The table lists the refractive index at 193 nm and reflectance at 589 nm of 17 crystals of four elements, calculated with r2SCAN (shifted to the PBE0 gap) in VASP 6.6.1.

\begin{tabular}{lrrr}
\hline
crystal & structure & refractive index at 193 nm & reflectance at 589 nm (\%) \\
\hline
Ca12SiSn3O4 & Im-3m & 1.260 & 32.2 \\
Ca12Si3SnO4 & Im-3m & 1.292 & 31.5 \\
MgSn2SeS2 & I4/mmm & 1.547 & 37.5 \\
MgPb2SeS2 & I4/mmm & 1.566 & 28.1 \\
ScAg2BiS4 & P2/m & 1.684 & 27.6 \\
ScAg2SbS4 & P2/m & 1.686 & 31.3 \\
CuSiSbS & R3m & 2.017 & 28.6 \\
CuSiAsS & R3m & 2.215 & 26.9 \\
MgAg2SnSe4 & I-4 & 2.233 & 22.0 \\
LaScAl2O6 & P-3m1 & 2.298 & 9.2 \\
CdCu2SiSe4 & I-42m & 2.456 & 23.5 \\
ScInAg2S4 & P2/m & 2.474 & 18.2 \\
YScC3N6 & Cm & 2.533 & 13.1 \\
CdCu2GeSe4 & I-42m & 2.590 & 28.8 \\
LuScC3N6 & Cm & 2.656 & 13.4 \\
GaInAg2S4 & I-42m & 2.768 & 19.0 \\
GaInCu2S4 & I-42m & 2.989 & 22.1 \\
\hline
\end{tabular}

Crystals with a higher reflectance at 589 nm tend to have a lower refractive index at 193 nm. Counter to this, GaInCu2S4 combines a higher reflectance at 589 nm than LaScAl2O6 (22.1 % against 9.2 %) with a higher refractive index at 193 nm (2.989 against 2.298).